**Crystals that contain sulfur: calculated formation energy, density, mean nearest-neighbour distance and density of states near the Fermi level**

The table below gives formation energy, density, mean nearest-neighbour distance and density of states near the Fermi level for 10 crystals that contain sulfur. All values were obtained from PBEsol calculations carried out in VASP.

\begin{tabular}{lrrrr}
\hline
crystal & formation energy (eV/atom) & density (g/cm³) & mean nearest-neighbour distance (Å) & DOS within 0.2 eV of the Fermi level (states/eV per atom) \\
\hline
NaSr2NbS6 (Fm-3m) & -1.0532 & 3.4 & 2.61 & 0.786 \\
La2AlFeS6 (Fm-3m) & -1.2723 & 4.9 & 2.44 & 0.532 \\
Cu5TeS4 (Cm) & -0.1696 & 5.3 & 2.24 & 0.746 \\
NiCuSe2S2 (P2/m) & -0.2144 & 5.7 & 2.28 & 0.542 \\
Cd2Ge2TeS3 (Pmmm) & -0.2817 & 5.8 & 2.72 & 0.122 \\
Ga2CS (P6\_3/mmc) & 0.2613 & 5.9 & 2.27 & 0.174 \\
NiAgSe2S2 (P2/m) & -0.1620 & 5.9 & 2.31 & 0.533 \\
ZrS (NiAs type) & -1.7391 & 6.0 & 2.61 & 0.386 \\
Mn2FeSe2S (P3m1) & -0.2431 & 6.3 & 2.42 & 0.630 \\
SmS (rock salt) & -2.2595 & 6.6 & 2.84 & 4.014 \\
\hline
\end{tabular}

The mean nearest-neighbour distance and the formation energy broadly move in opposite directions: a larger mean nearest-neighbour distance usually goes with a lower formation energy. Cd2Ge2TeS3 runs against this trend. Its mean nearest-neighbour distance is larger than that of La2AlFeS6 (2.72 Å against 2.44 Å), yet its formation energy is higher (-0.2817 eV/atom against -1.2723 eV/atom). La2AlFeS6 and Mn2FeSe2S have nearly the same mean nearest-neighbour distance, 2.44 Å and 2.42 Å, but clearly different formation energies, -1.2723 eV/atom and -0.2431 eV/atom. Of all entries, Ga2CS shows the highest formation energy and SmS the lowest, at 0.2613 eV/atom and -2.2595 eV/atom respectively. Averaged over the 3 crystals that contain selenium, the formation energy is -0.2065 eV/atom. For the remaining crystals, the average is -0.9306 eV/atom.